Here I collect 14 gallium-doped crystals and give their substitution energy, maximum atomic spin moment and density of states near the Fermi level, each calculated with PBE using VASP 6.6.1.

| crystal | crystal structure | defect | substitution energy (eV) | max. spin moment of an atom (μB) | DOS within 0.4 eV of the Fermi level (states/eV per atom) |
|---|---|---|---|---|---|
| Co2SiO4 | spinel | Ga-doped, cell of 28 atoms | 2.66 | 2.66 | 0.635 |
| MgVAs2 | P6_3/mmc | Ga-doped, cell of 32 atoms | 1.06 | 0.77 | 0.453 |
| LaMn2Si2 | I4/mmm | Ga-doped, cell of 25 atoms | 0.91 | 2.13 | 0.719 |
| CaMnSi | P4/nmm | Ga-doped, cell of 24 atoms | 0.77 | 2.29 | 0.750 |
| HfMnBe24 | C2/m | Ga-doped, cell of 26 atoms | 0.54 | 2.47 | 0.202 |
| CrNiAs | P-62m | Ga-doped, cell of 27 atoms | 0.46 | 3.02 | 0.634 |
| BeCo | CsCl type | Ga-doped, cell of 32 atoms | 0.43 | 0.46 | 0.889 |
| Co3S4 | Fd-3m | Ga-doped, cell of 28 atoms | -0.12 | 0.73 | 0.592 |
| MnZn | CsCl type | Ga-doped, cell of 32 atoms | -0.16 | 3.37 | 0.652 |
| V3Al | Pm-3n | Ga-doped, cell of 32 atoms | -0.16 | 0.27 | 1.464 |
| Fe7Co | Im-3m | Ga-doped, cell of 32 atoms | -0.30 | 2.47 | 0.773 |
| Fe3CoNi2 | Pmmm | Ga-doped, cell of 36 atoms | -0.40 | 2.63 | 0.951 |
| FeCoNi | I4mm | Ga-doped, cell of 27 atoms | -0.57 | 2.60 | 1.074 |
| FeCoPd2 | Pmmm | Ga-doped, cell of 32 atoms | -1.05 | 3.05 | 0.996 |

The highest density of states near the Fermi level in the table belongs to Ga-doped V3Al, at 1.464 states/eV per atom, and the lowest to Ga-doped HfMnBe24, at 0.202 states/eV per atom. On the whole, the density of states near the Fermi level is lower where the substitution energy is higher, though not in every case. Compare Ga-doped Co2SiO4 with Ga-doped HfMnBe24. Although Ga-doped Co2SiO4 has the higher substitution energy, 2.66 eV against 0.54 eV, its density of states near the Fermi level of 0.635 states/eV per atom is higher than that of Ga-doped HfMnBe24, 0.202 states/eV per atom. Of the crystals in the table, 4 contain manganese. Their mean density of states near the Fermi level is 0.581 states/eV per atom, while the others average 0.846 states/eV per atom.

For these neutral defects, the energies refer to atoms exchanged with the pure elements.